**Calculated outward shift of the neighbours, defect formation energy and maximum shift of a host atom for point defects in crystals that contain silicon**

For this report, 10 point defects in crystals that contain silicon were studied. Their outward shift of the neighbours, defect formation energy and maximum shift of a host atom, as calculated with PBE+D3(BJ) in CP2K, are shown in the table.

```
crystal	crystal structure	defect	mean outward shift of neighbours (Å)	defect formation energy (eV)	max. shift of a host atom (Å)
Si5SnC6	P3m1	Si-on-Sn antisite, cell of 48 atoms	-0.20	-3.8	0.242
SiC	Cmmm	C-on-Si antisite, cell of 28 atoms	-0.28	2.0	0.291
SiO2	Pbcn	O vacancy, cell of 23 atoms	-0.05	2.5	0.089
Ge2SiN4	I-42d	N vacancy, cell of 27 atoms	-0.08	3.3	0.211
SiGe3O8	C2	O vacancy (site 4 of 4), cell of 23 atoms	-0.28	3.8	0.427
SiGeO4	C222_1	O vacancy (site 2 of 2), cell of 23 atoms	-0.27	3.8	0.440
Si2GeSnO8	Cmmm	O vacancy (next to 1 Ge and 2 Si), cell of 23 atoms	-0.16	4.1	0.760
Li2CdSiO4	C2/m	O vacancy (5-fold site), −2.4% biaxial strain in the (001) plane, cell of 23 atoms	0.07	5.3	0.792
Si3SnC4	P-43m	Si vacancy, cell of 31 atoms	0.19	7.3	0.262
SiGe5N8	F-43m	Ge vacancy (4-fold site), cell of 27 atoms	0.19	8.5	0.194
```

The Ge vacancy in SiGe5N8 has the highest defect formation energy in the table (8.5 eV), while the lowest defect formation energy belongs to the Si-on-Sn antisite in Si5SnC6 (−3.8 eV). When the crystals are compared, those with a larger outward shift of the neighbours usually also show a higher defect formation energy, though there may be exceptions. An exception is the Si-on-Sn antisite in Si5SnC6: its outward shift of the neighbours is larger than that of the O vacancy in SiGe3O8 (−0.20 Å against −0.28 Å), yet its defect formation energy is lower (−3.8 eV against 3.8 eV).

The defect energies are for neutral defects, with atoms exchanged with the pure elements.